Calculated volume per atom, band gap and density of crystals of space group C2/m that contain bromine

For 15 crystals of space group C2/m that contain bromine, we collect here the volume per atom, band gap and density as calculated with r2SCAN using VASP.

```
crystal,volume per atom (Å³),band gap (eV),density (g/cm³)
ZnH8Br2N4,10.3,5.023,3.10
MnH4Br2O2,14.7,2.962,3.15
Ta2Br,19.5,0.000,12.56
MnSbS2Br,23.5,1.208,4.52
CdSbS2Br,25.2,1.846,4.98
CdBiS2Br,25.4,2.145,6.08
In6Br5Cl,30.7,1.319,5.07
Tl6Br5Cl,31.3,2.325,7.34
Cs3Mg3Br7Cl2,31.7,4.694,3.85
K5Br2Cl3,33.0,5.274,2.32
K2BrCl,33.5,5.258,2.40
Rb6Br5Cl,34.4,4.910,3.81
Rb12IBr10Cl,35.5,4.500,3.87
Rb6IBr5,36.7,4.515,3.92
Ca2I3Br,39.8,4.071,3.76
```

Of all entries, K5Br2Cl3 shows the largest band gap, 5.274 eV, and Ta2Br the smallest, 0.000 eV. The density and the band gap tend to run counter to each other, with a higher density generally accompanied by a smaller band gap. Tl6Br5Cl does not fit this tendency: its density is higher than that of MnSbS2Br (7.34 g/cm³ against 4.52 g/cm³), yet its band gap is larger (2.325 eV against 1.208 eV). A similar case is Cs3Mg3Br7Cl2 compared with MnH4Br2O2. Although the density of Cs3Mg3Br7Cl2 is higher (3.85 g/cm³ versus 3.15 g/cm³), its band gap is larger, at 4.694 eV compared with 2.962 eV. Splitting the table helps here: the 3 crystals that contain sulfur average 1.733 eV in band gap, the remaining ones 3.738 eV.